### The change in volume per atom, substitution energy and distance to the site's neighbours of silicon-doped crystals

We collect here the change in volume per atom, substitution energy and distance to the site's neighbours of 13 silicon-doped crystals. LDA calculations in CP2K provide every value.

\begin{tabular}{lrrrrr}
\hline
crystal & crystal structure & defect & change in volume (\%) & substitution energy (eV) & mean distance to neighbours (Å) \\
\hline
AlIn3BiAs3 & Amm2 & Si-doped, cell of 32 atoms & -2.3 & 0.225 & 2.5072 \\
GeSb2Te2S2 & R3m & Si-doped, cell of 28 atoms & -1.6 & -0.044 & 2.6456 \\
BiSb5Te6Se3 & Cm & Si-doped, cell of 30 atoms & -1.6 & 0.828 & 2.7579 \\
As4P & Cm & Si-doped, cell of 30 atoms & -1.1 & 0.164 & 2.4438 \\
YAl2 & cubic Laves & Si-doped, cell of 24 atoms & -1.0 & -0.113 & 2.7292 \\
Cu2HgGeS4 & Pmn2\_1 & Si-doped, cell of 32 atoms & -0.9 & -0.866 & 2.1427 \\
In3SbAsP & Pm & Si-doped, cell of 24 atoms & -0.6 & 1.223 & 2.5346 \\
Ge & diamond & Si-doped, cell of 32 atoms & -0.4 & 0.048 & 2.3836 \\
Ti2Pb2P3F3 & Pmmm & Si-doped, cell of 30 atoms & -0.1 & 1.165 & 2.6120 \\
In3AgP2Se2 & P-4m2 & Si-doped, cell of 32 atoms & 0.2 & 1.317 & 2.5223 \\
AlCuSe2 & I-42d & Si-doped, cell of 32 atoms & 0.6 & 2.517 & 2.4414 \\
Ga2InBi2Sb & P3m1 & Si-doped, cell of 24 atoms & 0.6 & 1.076 & 2.7162 \\
Sc2C & CdI2 type & Si-doped, cell of 27 atoms & 3.7 & 1.564 & 2.5019 \\
\hline
\end{tabular}

- The substitution energy ranges from −0.866 eV for Si-doped Cu2HgGeS4 to 2.517 eV for Si-doped AlCuSe2.
- Crystals with a higher substitution energy tend to have a larger change in volume per atom as well.
- Compare Si-doped AlIn3BiAs3 with Si-doped Cu2HgGeS4: the substitution energy of Si-doped AlIn3BiAs3, 0.225 eV, exceeds that of Si-doped Cu2HgGeS4, −0.866 eV, yet the change in volume per atom of Si-doped AlIn3BiAs3, −2.3 %, is smaller than the −0.9 % of Si-doped Cu2HgGeS4.
- Of the crystals in the table, 3 contain germanium. Their mean substitution energy is −0.287 eV, against 0.997 eV for the remainder.

All defects here are neutral. Their energies assume that atoms are exchanged with the pure elements.